**Band gaps of crystals that contain oxygen**

This table holds calculated band gaps for 10 crystals that contain oxygen. The method was PBE, run in CP2K. The structures were relaxed beforehand with PBEsol. The mean atomic mass is not a calculated result. It follows directly from the formula.

| crystal | structure | mean atomic mass (u) | band gap (eV) |
|---|---|---|---|
| NaLiCo2O4 | Pmm2 | 26.47 | 0.0 |
| LiSc2NbO6 | Pm | 28.58 | 3.8 |
| YTiAl2O6 | R32 | 28.67 | 0.0 |
| AlInCu2O4 | P2/m | 41.61 | 0.9 |
| RbNbO3 | Amm2 | 45.27 | 2.1 |
| MgHfO3 | I4/mcm | 50.16 | 2.1 |
| TaIr2RuO8 | Cmm2 | 66.20 | 0.0 |
| Ba2YBiO6 | P4/mmm | 66.85 | 0.5 |
| TaNO | C2/m | 70.32 | 2.4 |
| TaPb2BiO6 | P4/mmm | 90.03 | 0.0 |

Do not look for a pattern between band gap and mean atomic mass here. The table shows none.